**Crystals that contain phosphorus: formation energy, density and volume per atom**

The following 9 crystals that contain phosphorus are listed with their formation energy, density and volume per atom, as calculated in MACE with MACE-MPA-0. Mean atomic masses are taken from the formulas, not from the calculations.

```
crystal           mean atomic mass (u)  formation energy (eV/atom)  density (g/cm³)  volume per atom (Å³)
TaNbAsP (Imm2)                    94.9                     -0.7426            9.546                  16.5
TaNbWP3 (P3m1)                    91.8                     -0.7617           10.134                  15.0
NbP (rock salt)                   61.9                     -0.5938            6.770                  15.2
Al5Sb2As2P (Cm)                   55.9                     -0.3525            3.716                  25.0
InSnPS6 (R3)                      50.8                     -0.1638            3.964                  21.3
Ge3P4 (P-43m)                     48.8                      0.0413            3.893                  20.8
Al3GaIn2P6 (Cm)                   47.2                     -0.4460            3.467                  22.6
CaFe2P2 (I4/mmm)                  42.7                     -0.8542            4.803                  14.8
Li16Nb2P8O (R-3)                  20.8                     -0.8296            2.149                  16.0
```

In most cases, the higher the formation energy, the larger the volume per atom. The tendency does not hold for Ge3P4 and Al5Sb2As2P. Although the formation energy of Ge3P4 (0.0413 eV/atom) is higher than that of Al5Sb2As2P (-0.3525 eV/atom), its volume per atom (20.8 Å³) is smaller than that of Al5Sb2As2P (25.0 Å³). Crystals that contain niobium (4 of them) average 15.7 Å³ in volume per atom. The remaining crystals average 20.9 Å³.